### Computed density and volume per atom across crystals that contain hafnium

For 10 crystals that contain hafnium, we calculated density and volume per atom with SevenNet-l3i5, using SevenNet 0.13.0. The results are given in the following table. The mean atomic mass listed in the table is not a calculated result. It follows directly from the chemical formula.

```
crystal    structure  density (g/cm³)  volume per atom (Å³)  mean atomic mass (u)
HfTi2WO8        Imm2            6.956                 11.66                  48.8
ZrHfCr2N4       Cmmm            8.297                 10.75                  53.7
HfTi2N3         Immm            8.448                 10.36                  52.7
HfVN2           Pmma           10.200                 10.48                  64.4
Hf2TiWO8          Pm            8.171                 12.14                  59.7
Zr3Hf3O2        P312            9.766                 17.88                 105.1
Zr2HfGeO8         Pm            3.888                 19.99                  46.8
HfNbNO3         P2_1            8.007                 11.52                  55.6
Sr2ZrHfO6       Amm2            6.176                 14.55                  54.1
Zr2HfTiS8       Amm2            3.860                 23.85                  55.4
```

- Of all entries, HfTi2N3 shows the smallest volume per atom, 10.36 Å³, and Zr2HfTiS8 the largest, 23.85 Å³.
- The density and the volume per atom tend to move in opposite directions: a higher density usually comes with a smaller volume per atom.
- Against this trend, Zr3Hf3O2 has a higher density than HfNbNO3 (9.766 g/cm³ versus 8.007 g/cm³), and still the volume per atom of Zr3Hf3O2 is larger: 17.88 Å³ against 11.52 Å³.
- Zr3Hf3O2 has the larger volume per atom, yet it is denser than HfNbNO3. The explanation is the mean atomic mass: 105.1 u for Zr3Hf3O2 and 55.6 u for HfNbNO3. Dividing mass by volume, the heavier atoms of Zr3Hf3O2 give it the higher density.
- Averaged over the 5 crystals that contain zirconium, the volume per atom is 17.40 Å³. For the remaining crystals the average is 11.23 Å³.